Using PBEsol in VASP 6.6.1, the mean nearest-neighbour distance and band gap were calculated for 15 films that contain caesium, and these values make up the table below.

```
crystal,crystal structure,film,mean nearest-neighbour distance (Å),band gap (eV)
Cs2SeBr6(111),Fm-3m,12.3 Å,2.829,1.938
CsReO4(001),I4_1/amd,14.7 Å,1.965,4.039
CsCd2(110),–,"8 Å, Cd at the surface",3.617,0.000
CsC8(10-10),P6/mmm,17.2 Å,1.622,0.000
Cs2O(11-20),R-3m,4.1 Å,2.616,0.914
CsK2I3(110),–,"10 Å, K at the surface",3.715,2.908
CsRb(010),P2_1/m,8.4 Å,4.899,0.000
CsScF4(100),I-4m2,8.1 Å,2.108,6.351
CsTlICl(110),P4mm,6.8 Å,3.071,3.251
Cs2HfCl6(111),Fm-3m,11.9 Å,2.694,4.206
CsRb3(110),Fm-3m,8.0 Å,4.764,0.000
CsK3Tl2Br6(11-20),–,"7 Å, Tl at the surface",3.179,3.371
CsCoCuS2(100),I-4m2,7.7 Å,2.450,0.000
CsZr2As2(100),I4/mmm,6.8 Å,2.857,0.000
Cs2Rb3O10(100),–,"10 Å, Cs at the surface",1.804,0.000
```

The mean nearest-neighbour distance ranges from 1.622 Å for CsC8(10-10), which has the smallest mean nearest-neighbour distance, up to 4.899 Å for CsRb(010), which has the largest mean nearest-neighbour distance. The band gap does not follow the mean nearest-neighbour distance in any obvious pattern across this set of crystals.